Computed band gaps of crystals that contain copper

The table lists the band gaps of 12 crystals that contain copper, calculated with WC in ABINIT. The crystal structures come from an earlier relaxation with r2SCAN. The calculations do not produce the mean atomic mass. The formula determines it.

| crystal | structure | mean atomic mass (u) | band gap (eV) |
|---|---|---|---|
| Be2AlCuS4 | I-42m | 29.6 | 2.242 |
| Be2InCuS4 | I-42m | 40.6 | 1.570 |
| CaCu2SiSeS3 | Cm | 46.3 | 1.381 |
| BeCu2SiSeS3 | Cm | 42.4 | 1.207 |
| ScCuSeS | Pmm2 | 54.9 | 1.115 |
| ZnCu2SiSeS3 | Cm | 49.5 | 0.942 |
| Cu2O | Pn-3m | 47.7 | 0.480 |
| Cu2HgSiTe4 | Aem2 | 108.3 | 0.000 |
| CuPtW2 | Pmm2 | 156.6 | 0.000 |
| Cu2HgSiTe4 | I-42m | 108.3 | 0.000 |
| InCuTe2 | P-4m2 | 108.4 | 0.000 |
| TlCuSeS | Pmm2 | 94.7 | 0.000 |

Crystals that contain beryllium, 3 in all, average 1.673 eV in band gap, against 0.435 eV for the remainder. The band gap and the mean atomic mass mostly move in opposite directions across the table. The trend fails for ScCuSeS against Cu2O: ScCuSeS leads in band gap (1.115 eV against 0.480 eV), but its mean atomic mass is higher (54.9 u against 47.7 u).

WC usually gives band gaps smaller than the measured values.